## Calculated maximum zone-centre phonon frequency without LO shift, elastic constant C13 and bulk modulus of crystals of three elements

The table lists the maximum zone-centre phonon frequency without LO shift, elastic constant C13 and bulk modulus of 15 crystals of three elements. All values were calculated with PET-MAD-S 1.6 in UPET.

```
crystal,structure,"max. phonon at Γ, no LO shift (cm⁻¹)",C13 (GPa),bulk modulus (GPa)
K2IBr,P4/mmm,140,7,19.95
Mg3Te2Se,P3m1,312,25,38.72
Li2PbF6,P321,536,27,42.63
Cd4HgSe5,I-4m2,191,42,47.71
Na2Li3F5,I4/mmm,595,30,60.67
InAu3Ge4,P-3m1,175,55,66.38
Al7As6P,R3m,441,34,69.52
Ga3In2P5,R3m,380,36,72.13
ZnPtSn2,P-3m1,217,44,73.59
CdCu4S5,R3m,330,64,81.40
CuAg2Sn,P3m1,192,67,82.59
AlGaAu,R-3m,261,69,96.03
AlCuAg,P3m1,298,64,101.76
CrWO6,P4/mmm,855,53,222.46
ReWO6,P4/mmm,898,50,239.59
```

ReWO6 has the highest bulk modulus, 239.59 GPa. K2IBr has the lowest bulk modulus, 19.95 GPa. A trend links the two properties. When the bulk modulus is higher, the elastic constant C13 is usually higher as well. Compare ReWO6 with CuAg2Sn. The bulk modulus of ReWO6 is higher, at 239.59 GPa against 82.59 GPa. But its elastic constant C13 is lower, at 50 GPa against 67 GPa.